# The net spin moment per atom, volume per atom and band gap on the k-point mesh of crystals of three elements

For 11 crystals of three elements, the net spin moment per atom, volume per atom and band gap on the k-point mesh were calculated with PBE+U using VASP, and the results are collected in the following table. Zero stands for any gap under 0.1 eV. Unlike the other columns, the mean atomic mass is not calculated but follows directly from the formula.

```
crystal              net moment per atom (μB)  volume per atom (Å³)  gap on the k-point mesh (eV)  mean atomic mass (u)
EuAl2Sb4 (Pnma)                         1.000                  30.4                           0.8                  99.0
GdAu2Sn4 (Pnma)                         1.054                  25.2                           0.0                 146.6
Eu3In4Si6 (P-3m1)                       1.625                  24.9                           0.0                  83.4
K5CoO4 (Pmn2_1)                         0.000                  20.0                           1.6                  31.8
Eu2Ni3Ge2 (Pmma)                        2.065                  19.4                           0.0                  89.3
Gd2Al3Ni (P6_3/mmc)                     2.536                  19.4                           0.0                  75.7
RbFe2F5 (Imma)                          0.000                  16.7                           3.0                  36.5
Gd3GaO6 (Cmc2_1)                        2.100                  14.3                           3.4                  63.7
La4Fe3O10 (I4/mmm)                      0.264                  13.1                           0.0                  52.0
Na4Mn2O5 (Fddd)                         0.000                  12.6                           1.9                  25.6
NaMn7O12 (Im-3)                         1.300                  10.3                           0.0                  30.0
```

On the whole, a larger volume per atom goes with a higher mean atomic mass in this table. An exception to the tendency is found in K5CoO4 and Gd3GaO6, where the volume per atom is larger for K5CoO4 (20.0 Å³ versus 14.3 Å³) while the mean atomic mass of K5CoO4 is lower (31.8 u versus 63.7 u). A mean volume per atom of 14.1 Å³ is found for the 5 crystals that contain oxygen, compared with 22.7 Å³ for the others. Among these crystals, the largest volume per atom belongs to EuAl2Sb4 (30.4 Å³) and the smallest volume per atom to NaMn7O12 (10.3 Å³).